# Calculated formation energy and volume per atom for crystals that contain molybdenum

Calculations with PBE+D3(BJ) in GPAW 26.7.0 gave formation energy and volume per atom for 12 crystals that contain molybdenum, as tabulated below. Unlike the other columns, mean atomic mass follows from the formula alone.

```
crystal       structure  mean atomic mass (u)  formation energy (eV/atom)  volume per atom (Å³)
Nb2Mo2Te3Se5         Pm                  96.3                       -0.60                  22.0
TaMo2SnS8         P-6m2                  62.3                       -0.80                  18.7
ReMoSe2S2            Pm                  84.0                       -0.58                  18.2
ReMo3Te3S5           Cm                  84.8                       -0.58                  19.6
V2Mo2SeS7          P3m1                  49.8                       -0.97                  17.2
WMoTe4           P2_1/m                 131.7                       -0.18                  24.3
VMoS4             P-6m2                  45.9                       -1.01                  16.9
Ta2WMoSe8          P3m1                 106.1                       -0.70                  20.5
HfTiMo2Te4S4       P3m1                  88.1                       -0.78                  21.8
NbMoS4             C2/m                  52.8                       -1.09                  17.9
MoAs2            I4/mmm                  81.9                       -0.06                  15.7
CrMoO6               Pm                  30.5                       -1.74                  14.8
```

- Mean atomic mass and volume per atom tend to rise together: where mean atomic mass is higher, volume per atom is usually larger.
- The tendency does not hold for MoAs2 and V2Mo2SeS7. With mean atomic mass values of 81.9 u and 49.8 u, the volume per atom of MoAs2 is smaller: 15.7 Å³ against 17.2 Å³.
- Of the crystals, 4 contain tellurium. Their volume per atom averages 21.9 Å³, against 17.5 Å³ for the remainder.
- Of all entries, WMoTe4 shows the largest volume per atom and CrMoO6 the smallest: 24.3 Å³ against 14.8 Å³.